## Table of mean nearest-neighbour distance and surface energy for films with (100) faces that contain germanium

Below you will find 17 films with (100) faces that contain germanium, each with its mean nearest-neighbour distance and surface energy as calculated in UPET 0.3.1 with PET-OMat-S.

```
crystal          crystal structure   film  mean nearest-neighbour distance (Å)  surface energy (J/m²)
CaPd2Ge2(100)               I4/mmm  6.5 Å                                 2.60                   0.86
SrNi2Ge2(100)               I4/mmm  4.2 Å                                 2.47                   0.89
TiGe2(100)                    Fddd  5.1 Å                                 2.46                   0.92
Ca2Pd2Ge(100)                 Fdd2  9.9 Å                                 2.68                   0.99
MgNi2AgGe2(100)             Pmn2_1  8.1 Å                                 2.47                   1.01
NiPdGe2(100)                Pmn2_1  5.3 Å                                 2.39                   1.04
CoNiSiGe(100)                 P2_1  4.6 Å                                 2.28                   1.08
TiNiGe2(100)                Pmn2_1  5.8 Å                                 2.50                   1.09
HfNiGe2(100)                Pmn2_1  7.8 Å                                 2.48                   1.19
Ti2SiGe3(100)                   C2  8.7 Å                                 2.58                   1.32
YTiGe(100)                  P4/nmm  4.0 Å                                 2.71                   1.37
Mn2SiGe(100)                  P2_1  9.3 Å                                 2.40                   1.45
TiMoSi3Ge(100)                  C2  4.1 Å                                 2.54                   1.54
TiNbSi2Ge2(100)                 C2  6.4 Å                                 2.59                   1.63
Ti2Si3Ge(100)                   C2  6.3 Å                                 2.56                   1.67
TiVNiGe(100)                Pmn2_1  8.4 Å                                 2.46                   1.69
W3Si4Ge2(100)                 C2/m  4.0 Å                                 2.56                   1.91
```

YTiGe(100) has the largest mean nearest-neighbour distance in the table, at 2.71 Å. The smallest mean nearest-neighbour distance belongs to CoNiSiGe(100), at 2.28 Å. If you sort the crystals by mean nearest-neighbour distance, the surface energy jumps around without any clear trend. Although MgNi2AgGe2(100) and TiVNiGe(100) hardly differ in mean nearest-neighbour distance (2.47 Å, 2.46 Å), they differ clearly in surface energy (1.01 J/m², 1.69 J/m²).